# Work function and density of states near the Fermi level of films with (110) faces

We ran LDA calculations in VASP on 10 films with (110) faces, and the table shows the resulting work function and density of states near the Fermi level. Before these calculations, all structures were relaxed with r2SCAN.

```
crystal        crystal structure    film  work function (eV)  DOS within 0.2 eV of the Fermi level (states/eV per atom)
Li2CdGe(110)             Heusler   9.0 Å               3.680                                                      0.256
Li2GaAu(110)               F-43m   8.7 Å               4.133                                                      0.292
AlPd(110)                  P2_13  13.7 Å               4.753                                                      0.369
Ag4TeSe5(110)               I4/m  18.5 Å               5.160                                                      0.489
TaNb2CN2(110)               I4mm   6.6 Å               3.722                                                      0.522
VWGe4(110)                  C2/m   6.1 Å               4.910                                                      0.556
CoNiSiGe(110)               Pmm2   6.7 Å               4.962                                                      0.645
TiAlCoCu(110)               Pmm2   6.5 Å               4.628                                                      0.958
Ra(110)                      bcc  17.9 Å               2.524                                                      1.058
NiW(110)                  P4/mmm   3.7 Å               4.690                                                      1.321
```

In this table the density of states near the Fermi level and the work function show no clear relation to each other.